### Crystals that contain carbon and their calculated volume per atom and formation energy

The following table covers 11 crystals that contain carbon. Their volume per atom and formation energy are not measured values but results of PBE calculations that I carried out with GPAW. The mean atomic mass follows directly from the formula and does not depend on the calculations.

| crystal | structure | volume per atom (Å³) | formation energy (eV/atom) | mean atomic mass (u) |
|---|---|---|---|---|
| GeSn3C2 | C222_1 | 20.13 | 0.6798 | 75.5 |
| Ti2TaCrC4 | Cmmm | 10.08 | -0.5968 | 47.1 |
| TiNbSiC | R3m | 13.66 | -0.6113 | 45.2 |
| Si3Sn5C4 | Pm | 18.82 | 0.6035 | 60.5 |
| Ti2Ta2NbC5 | Imm2 | 10.84 | -0.7804 | 61.1 |
| Si3CO8 | Fmm2 | 15.93 | -2.1348 | 18.7 |
| Si5SnC6 | R3 | 11.40 | -0.0265 | 27.6 |
| Zr2TiC3 | Immm | 12.11 | -0.8643 | 44.4 |
| Mg3B5C | Amm2 | 9.21 | -0.1140 | 15.4 |
| WC2 | P6_422 | 8.93 | 1.1968 | 69.3 |
| Nb2C | CdI2 type | 14.10 | -0.5676 | 65.9 |

Of the crystals in the table, GeSn3C2 has the largest volume per atom (20.13 Å³) and WC2 the smallest (8.93 Å³). No clear trend links the mean atomic masses in the table to the volumes per atom.

Although the mean atomic mass is almost equal for Si3Sn5C4 (60.5 u) and Ti2Ta2NbC5 (61.1 u), the volume per atom is 18.82 Å³ for Si3Sn5C4 and 10.84 Å³ for Ti2Ta2NbC5. Averaged over the 3 crystals that contain tin, the volume per atom is 16.78 Å³. For the rest of the table, the mean is 11.86 Å³.

As is usual for PBE, the volumes are likely slightly too large and the densities slightly too low.